### Maximum gap near the Fermi level and maximum atomic spin moment for a set of nitrogen vacancies in crystals that contain nitrogen

Below are the maximum gap near the Fermi level and maximum atomic spin moment of 6 nitrogen vacancies in crystals that contain nitrogen. All values come from calculations with PBE in ABINIT.

| crystal | crystal structure | defect | max. gap near the Fermi level (eV) | max. spin moment of an atom (μB) |
|---|---|---|---|---|
| AlGa2N3 | I-4m2 | N vacancy (next to 4 Ga), cell of 29 atoms | 1.90 | 0.056 |
| Si3N4 | P6_3/m | N vacancy (site 1 of 2), cell of 27 atoms | 2.23 | 0.113 |
| Al5GaN6 | R3 | N vacancy (site 4 of 4), cell of 47 atoms | 2.64 | 0.114 |
| AlBN2 | P-4m2 | N vacancy, cell of 31 atoms | 1.84 | 0.175 |
| Si5GeN8 | I-4 | N vacancy (next to 1 Ge and 2 Si), cell of 27 atoms | 1.19 | 0.176 |
| ZrSi5N8 | I-4 | N vacancy (next to 3 Si), cell of 27 atoms | 1.13 | 0.195 |

The largest maximum gap near the Fermi level belongs to the N vacancy in Al5GaN6, at 2.64 eV. The smallest maximum gap near the Fermi level belongs to the N vacancy in ZrSi5N8, at 1.13 eV. On the whole, the maximum atomic spin moment and the maximum gap near the Fermi level move in opposite directions: where the maximum atomic spin moment is larger, the maximum gap near the Fermi level is mostly smaller. An exception can be seen in the N vacancy in Al5GaN6 and the N vacancy in AlGa2N3. With a maximum atomic spin moment of 0.114 μB against 0.056 μB, the N vacancy in Al5GaN6 has the larger maximum atomic spin moment, and still its maximum gap near the Fermi level is larger: 2.64 eV against 1.90 eV for the N vacancy in AlGa2N3. Averaged over the 3 crystals that contain silicon, the maximum gap near the Fermi level comes to 1.52 eV, compared with 2.13 eV for the rest. The N vacancy in AlBN2 and the N vacancy in Si5GeN8 almost share a maximum atomic spin moment (0.175 μB, 0.176 μB), while their maximum gap near the Fermi level values, 1.84 eV and 1.19 eV, lie clearly apart.